The table below lists the maximum shift of a host atom and defect formation energy of 13 arsenic vacancies. All values were calculated with PBE in Quantum ESPRESSO 7.5.

\begin{tabular}{lrrrr}
\hline
crystal & crystal structure & defect & max. shift of a host atom (Å) & defect formation energy (eV) \\
\hline
SrMn2As2 & P-3m1 & As vacancy, −1.6\% biaxial strain in the (0001) plane, cell of 29 atoms & 0.4 & 3.4 \\
AlIn2AsP2 & Imm2 & As vacancy, cell of 29 atoms & 0.5 & 3.3 \\
AlInAs2 & P-4m2 & As vacancy, +2\% biaxial strain in the (001) plane, cell of 31 atoms & 0.6 & 3.1 \\
Ga3As2P & P3m1 & As vacancy (site 2 of 2), cell of 23 atoms & 0.3 & 2.9 \\
BaTi2As2O & P4/mmm & As vacancy, cell of 23 atoms & 0.1 & 2.6 \\
Ga2SbAs & R3m & As vacancy, cell of 27 atoms & 2.5 & 2.5 \\
Ga2InAs3 & Imm2 & As vacancy (next to 2 Ga and 2 In), cell of 29 atoms & 0.6 & 2.4 \\
In2AsP & P-4m2 & As vacancy, cell of 31 atoms & 0.4 & 2.3 \\
In4SbAs2P & R3m & As vacancy (site 2 of 2), cell of 31 atoms & 0.5 & 2.1 \\
In2SbAs & P3m1 & As vacancy, cell of 35 atoms & 1.1 & 2.0 \\
NiAs2 & Pa-3 & As vacancy, cell of 23 atoms & 0.3 & 1.9 \\
Ga2In2AsP3 & R3m & As vacancy, cell of 31 atoms & 0.4 & 1.8 \\
In3AsN2 & P6\_3mc & As vacancy, cell of 35 atoms & 0.4 & -0.4 \\
\hline
\end{tabular}

Of the crystals in the table, the As vacancy in SrMn2As2 has the highest defect formation energy, 3.4 eV, and the As vacancy in In3AsN2 has the lowest, -0.4 eV. For the crystals listed, defect formation energy and maximum shift of a host atom appear to be unrelated. We treat only neutral defects, and we compute their energies for atoms exchanged with the pure elements.